Collected here are the minimum direct gaps of 17 crystals of space group P6_3/mmc, as obtained from PBEsol calculations in ABINIT 10.8.3. No calculation is needed for the mean atomic mass, which is given by the formula.

| crystal | minimum direct gap (eV) | mean atomic mass (u) |
|---|---|---|
| LiH | 2.82 | 4.0 |
| SiO2 | 5.54 | 20.0 |
| KO | 2.24 | 27.5 |
| Zn2Al2O5 | 2.05 | 29.4 |
| LiYO2 | 3.37 | 32.0 |
| LiNbO2 | 1.66 | 33.0 |
| GeO2 | 2.86 | 34.9 |
| NaYO2 | 1.99 | 36.0 |
| AlCuS2 | 1.50 | 38.7 |
| LuAlO3 | 3.78 | 50.0 |
| SnO2 | 1.51 | 50.2 |
| GaAgO2 | 1.87 | 52.4 |
| CsMgCl3 | 5.22 | 52.7 |
| CuInS2 | 0.94 | 60.6 |
| YAuO2 | 2.59 | 79.5 |
| CsMgI3 | 3.16 | 107.6 |
| Cs2Pt | 1.84 | 153.6 |

Among these crystals, the largest minimum direct gap belongs to SiO2 (5.54 eV) and the smallest minimum direct gap to CuInS2 (0.94 eV). As far as this table shows, the mean atomic mass cannot be told from the minimum direct gap.